### Computed values of bulk modulus, minimum optical phonon frequency and elastic constant C11 for crystals that contain indium

The table lists the bulk modulus, minimum optical phonon frequency and elastic constant C11 of 10 crystals that contain indium, calculated with PET-MAD-S 1.6+D3(BJ) in UPET.

```
crystal             bulk modulus (GPa)  min. optical phonon at Γ (cm⁻¹)  C11 (GPa)
ScInN2 (R-3m)                      201                           160.42      396.4
GaInAsN (P3m1)                      93                            32.13      143.6
In2CS (P3m1)                        76                            70.82      145.9
AlIn4Sb2P3 (R3m)                    58                            31.23       96.8
In3SbAsP (P3m1)                     55                            36.14       90.1
GaInS2 (P3m1)                       36                            22.94       95.5
Ga3In5Se6S2 (P3m1)                  32                            12.68       81.2
GaIn3Se3S (P3m1)                    31                            19.60       77.3
InSe (P-6m2)                        29                            18.42       69.4
InTe (P-6m2)                        26                            18.01       56.1
```

- With 160.42 cm⁻¹, ScInN2 has the highest minimum optical phonon frequency of all, while the minimum optical phonon frequency of Ga3In5Se6S2, 12.68 cm⁻¹, is the lowest in the table.
- As a tendency, the bulk modulus is higher in those crystals whose minimum optical phonon frequency is higher.
- InSe and Ga3In5Se6S2 go against this tendency: InSe has the higher minimum optical phonon frequency of the two (18.42 cm⁻¹ against 12.68 cm⁻¹), yet its bulk modulus, 29 GPa, is lower than that of Ga3In5Se6S2, 32 GPa.

Whether every one of these crystals can actually be made is not settled by such calculations. Some are known only on paper.